## Band gaps of crystals of three elements

We calculated the band gaps of 9 crystals of three elements at the PBE0 level with VASP 6.6.1. The values are listed in the table below. The structures employed here were taken from earlier relaxations performed with LDA. The mean atomic mass requires no calculation, being determined by the composition of each crystal.

\begin{tabular}{lrrr}
\hline
crystal & structure & mean atomic mass (u) & band gap (eV) \\
\hline
Si2GeO6 & C222 & 24.98 & 7.56 \\
Mg2TiO4 & P4\_122 & 22.92 & 5.99 \\
Ge5SnN8 & R-3m & 42.42 & 3.64 \\
BaTiO3 & P4mm & 46.64 & 4.03 \\
InAlN2 & P3m1 & 42.45 & 2.55 \\
CaTiO3 & P4mm & 27.19 & 4.49 \\
PbZrO3 & P4mm & 69.28 & 3.86 \\
In3AsP2 & P3m1 & 80.22 & 1.86 \\
SrTiO3 & P4mm & 36.70 & 4.07 \\
\hline
\end{tabular}

In most cases, a crystal whose mean atomic mass is higher has a band gap that is smaller. The trend does not hold for BaTiO3 and Ge5SnN8. The mean atomic mass is higher for BaTiO3 (46.64 u) than for Ge5SnN8 (42.42 u), but the band gap of BaTiO3, 4.03 eV, is larger than the 3.64 eV of Ge5SnN8. Another such case involves PbZrO3 and InAlN2. Here PbZrO3 has the higher mean atomic mass (69.28 u versus 42.45 u), whereas its band gap (3.86 eV) is larger than that of InAlN2 (2.55 eV).